Calculated maximum shift of a host atom, maximum gap near the Fermi level and outward shift of the neighbours for point defects in crystals that contain indium

Calculated maximum shift of a host atom, maximum gap near the Fermi level and outward shift of the neighbours for 13 point defects in crystals that contain indium (PBE, the unnamed code).

```
crystal      crystal structure                                               defect  max. shift of a host atom (Å)  max. gap near the Fermi level (eV)  mean outward shift of neighbours (Å)
Al2InN3                 Cmc2_1                  Al-on-In antisite, cell of 48 atoms                           0.22                                2.21                                 −0.21
AlInO3                     R3m                  Al-on-In antisite, cell of 35 atoms                           0.21                                2.03                                 −0.19
Ga3InO6                     Cm    In-on-Ga antisite (site 2 of 3), cell of 30 atoms                           0.18                                1.64                                  0.16
YSc2In3N6                   Cm     Y-on-Sc antisite (site 1 of 2), cell of 24 atoms                           0.07                                1.50                                  0.07
AlGaInN3                    Cm  N vacancy (next to 1 Ga and 3 In), cell of 35 atoms                           0.21                                1.39                                 −0.12
Y2AlGa2InN6                 P1            N vacancy (site 6 of 6), cell of 35 atoms                           0.28                                1.32                                 −0.02
GaInO3                     R-3                          O vacancy, cell of 39 atoms                           0.46                                1.26                                 −0.04
In8TeSeS6                   Cm     Se-on-S antisite (site 4 of 4), cell of 32 atoms                           0.12                                1.19                                  0.06
YGa9In2N12                  P1          N vacancy (site 12 of 12), cell of 23 atoms                           0.22                                0.77                                 −0.05
Al2InSb3                    Cm    Al-on-In antisite (site 2 of 2), cell of 24 atoms                           0.13                                0.63                                 −0.11
GaIn5N6                   Pmm2            N vacancy (site 3 of 4), cell of 23 atoms                           0.22                                0.35                                 −0.01
AgInTe2                  I-42d                         Te vacancy, cell of 31 atoms                           0.75                                0.33                                  0.08
In4AsP3                  P-43m                          P vacancy, cell of 31 atoms                           0.38                                0.21                                 −0.25
```

In this table the maximum shift of a host atom and the outward shift of the neighbours show no clear relation. Of all entries, the In-on-Ga antisite in Ga3InO6 shows the largest outward shift of the neighbours (0.16 Å) and the P vacancy in In4AsP3 the smallest (−0.25 Å).